Listed below are the outward shift of the neighbours and gap between filled and empty levels of 13 point defects in crystals that contain chlorine. None of the values is taken from experiment: each was calculated with PBE, with the unnamed code used for the runs.

| crystal | crystal structure | defect | mean outward shift of neighbours (Å) | gap between filled and empty levels (eV) |
|---|---|---|---|---|
| CoCl2 | – | Co vacancy, sheet, cell of 35 atoms | 0.144 | 0.037 |
| Cs2Rb2BrCl3 | Pmm2 | Cl vacancy (next to 2 Br, 4 Cl, 4 Cs and 4 Rb), +0.8% biaxial strain in the (100) plane, cell of 31 atoms | 0.019 | 0.133 |
| KSn2Cl5 | I4/mcm | Cl vacancy (1-fold site), cell of 31 atoms | −0.514 | 0.471 |
| CaClF | P6_3/mmc | Ca vacancy, cell of 23 atoms | 0.348 | 0.000 |
| Na4Li2MnCl8 | I4/mmm | Na vacancy, cell of 29 atoms | 0.013 | 0.000 |
| Cs2PtCl6 | Fm-3m | Pt vacancy, cell of 35 atoms | −0.247 | 0.596 |
| Cs2SnCl6 | Fm-3m | Cs vacancy, cell of 35 atoms | 0.071 | 0.000 |
| Cd2AgCCl | P4mm | Cl vacancy, cell of 29 atoms | −0.057 | 0.000 |
| InCl | Cmcm | Cl vacancy, cell of 23 atoms | −0.204 | 0.000 |
| CsCaCl3 | Cmmm | Ca vacancy, −1.5% biaxial strain in the (110) plane, cell of 29 atoms | 0.034 | 0.000 |
| Cu3TeS3Cl | Cm | Te vacancy, +0.5% biaxial strain in the (11-20) plane, cell of 31 atoms | −0.181 | 0.000 |
| CsRbNi2Cl6 | P-6m2 | Cl vacancy (site 2 of 2), cell of 29 atoms | 0.131 | 0.189 |
| Ba3CaCl4F4 | I4mm | Ba vacancy (site 1 of 2), cell of 23 atoms | 0.387 | 2.289 |

When the outward shift of the neighbours is compared with the gap between filled and empty levels, no consistent pattern is found for these crystals. If the crystals that contain calcium are taken separately, 3 in number, their mean outward shift of the neighbours is found to be 0.256 Å, compared with −0.083 Å for the remainder. Of the crystals listed, the Ba vacancy in Ba3CaCl4F4 has the largest outward shift of the neighbours (0.387 Å), while the Cl vacancy in KSn2Cl5 has the smallest outward shift of the neighbours (−0.514 Å).